Band gaps of crystals that contain fluorine

For 9 crystals that contain fluorine, the table gives band gaps. The values come from PBE calculations run in GPAW 26.7.0. The crystal structures were relaxed beforehand with PBEsol. The mean atomic mass is not a calculated result. It follows from the formula.

| crystal | mean atomic mass (u) | band gap (eV) |
|---|---|---|
| Au4NF (P-43m) | 137 | 0.000 |
| Cu2IF (P3m1) | 68 | 0.000 |
| BiF3 (Pnma) | 66 | 5.077 |
| Cs2ZrF6 (P-3m1) | 52 | 7.110 |
| AlTlF4 (C2/c) | 51 | 4.408 |
| AlTlF4 (P4/mmm) | 51 | 4.220 |
| Zr2HfWF12 (R-3m) | 48 | 0.000 |
| ZnF2 (rutile) | 34 | 3.502 |
| InBSF4 (F-43m) | 33 | 0.000 |

Cs2ZrF6 and AlTlF4 (P4/mmm) have nearly the same mean atomic mass, 52 u and 51 u, but clearly different band gaps, 7.110 eV and 4.220 eV. The mean atomic mass and the band gap of these crystals vary independently, as far as the table shows.

As is usual for PBE, the calculated band gaps are likely smaller than measured ones.